### The bulk modulus, density, transverse speed of sound and estimated Vickers hardness of crystals that contain nitrogen

The calculations cover 6 crystals that contain nitrogen. They were run with PET-OMat-S in UPET. The table collects the resulting bulk modulus, density, transverse speed of sound and estimated Vickers hardness.

| crystal | bulk modulus (GPa) | density (g/cm³) | transverse speed of sound (km/s) | estimated Vickers hardness (GPa) |
|---|---|---|---|---|
| AlGa2B3N6 (Cm) | 231 | 4.532 | 5.3 | 19.45 |
| Al3GaIn4N8 (Cm) | 145 | 5.613 | 3.7 | 11.71 |
| Ga2InN3 (P3m1) | 144 | 6.226 | 3.7 | 12.58 |
| AlGaIn10N12 (I-42m) | 127 | 6.438 | 3.1 | 9.19 |
| AlGaPN (Pm) | 102 | 3.746 | 3.9 | 8.54 |
| AlGa2As2N (Pm) | 81 | 4.877 | 3.1 | 7.13 |

Crystals with a higher density mostly have a lower transverse speed of sound. This is a tendency, not a strict rule. Ga2InN3 and AlGa2As2N do not fit the tendency. Ga2InN3 has a higher density (6.226 g/cm³, against 4.877 g/cm³ for AlGa2As2N). Its transverse speed of sound is higher all the same (3.7 km/s, against 3.1 km/s). Among the crystals that contain indium, 3 in all, the mean density is 6.092 g/cm³. Among the remaining ones it is 4.385 g/cm³.